**On the volume per atom and formation energy of crystals that contain mercury**

Using VASP 6.6.1 with PBEsol, the volume per atom and formation energy were computed for 13 crystals that contain mercury. The table below summarises the results. The column of mean atomic mass followed from the formula alone and was not part of the calculated results.

| crystal | structure | volume per atom (Å³) | formation energy (eV/atom) | mean atomic mass (u) |
|---|---|---|---|---|
| K2HgSnTe2S2 | Fmm2 | 36.48 | -0.5143 | 89.6 |
| ZnHg2PbTe4 | Amm2 | 35.56 | -0.1412 | 148.0 |
| Mg2Hg3Te4Se | Imm2 | 32.94 | -0.4119 | 124.0 |
| Hg3TeSeS | Imm2 | 29.58 | -0.1536 | 140.1 |
| K2CdHgCl6 | P4/mmm | 28.08 | -1.2897 | 60.4 |
| CdHg3Te3Se | P4/mmm | 26.13 | -0.1171 | 147.0 |
| MgCd2Hg3S6 | P3m1 | 24.77 | -0.5252 | 86.9 |
| ZnCd2Hg2S5 | Imm2 | 23.86 | -0.4661 | 85.2 |
| HgPbS2 | P4/mmm | 22.97 | -0.2719 | 118.0 |
| CdCu4HgSi2Se8 | Pm | 22.06 | -0.3211 | 78.4 |
| Hg7Mo | Fm-3m | 20.45 | 0.2303 | 187.5 |
| HgPbO3 | Cmcm | 14.19 | -0.6412 | 91.2 |
| Mg2ZnHgO4 | P4mm | 11.30 | -1.7048 | 47.3 |

Crystals with a higher mean atomic mass tended to have a higher formation energy as well. One exception was HgPbO3, whose mean atomic mass of 91.2 u was higher than the 78.4 u of CdCu4HgSi2Se8, while its formation energy, -0.6412 eV/atom, was lower than that of CdCu4HgSi2Se8, -0.3211 eV/atom. Of the crystals in the table, Hg7Mo had the highest formation energy, at 0.2303 eV/atom, and Mg2ZnHgO4 the lowest, at -1.7048 eV/atom. The 3 crystals that contain magnesium had a mean formation energy of -0.8806 eV/atom, compared with -0.3686 eV/atom for the others.